## Crystals of space group R-3m that contain selenium: band gap and mean nearest-neighbour distance

Calculated with r2SCAN in VASP 6.6.1, the band gap and mean nearest-neighbour distance of 8 crystals of space group R-3m that contain selenium are set out below. The mean atomic mass is not a calculated result but follows from the formula.

| crystal | band gap (eV) | mean atomic mass (u) | mean nearest-neighbour distance (Å) |
|---|---|---|---|
| Sr2TeSe | 2.18 | 95.5 | 3.21 |
| Ca2TeSe | 1.96 | 71.7 | 3.05 |
| Mg2TeSe | 1.02 | 63.8 | 2.82 |
| Pb4TeSe3 | 0.78 | 149.2 | 3.11 |
| GaCuSe2 | 0.39 | 72.8 | 2.33 |
| InBiSe2 | 0.00 | 120.4 | 3.03 |
| CsTe2Se6 | 0.00 | 95.8 | 2.73 |
| ZrTiSe4 | 0.00 | 75.8 | 2.63 |

In the series Mg2TeSe 1.02 eV, Ca2TeSe 1.96 eV, Sr2TeSe 2.18 eV, the band gap rises at each step down the group. There is a general tendency for a larger mean nearest-neighbour distance to be accompanied by a larger band gap. The tendency does not hold for InBiSe2 and GaCuSe2. Here the crystal with the larger mean nearest-neighbour distance, InBiSe2 (3.03 Å against 2.33 Å), has the smaller band gap (0.00 eV against 0.39 eV). With mean nearest-neighbour distances of 3.05 Å and 3.03 Å, Ca2TeSe and InBiSe2 are hardly distinguishable by mean nearest-neighbour distance, yet the band gap is 1.96 eV for the one and 0.00 eV for the other.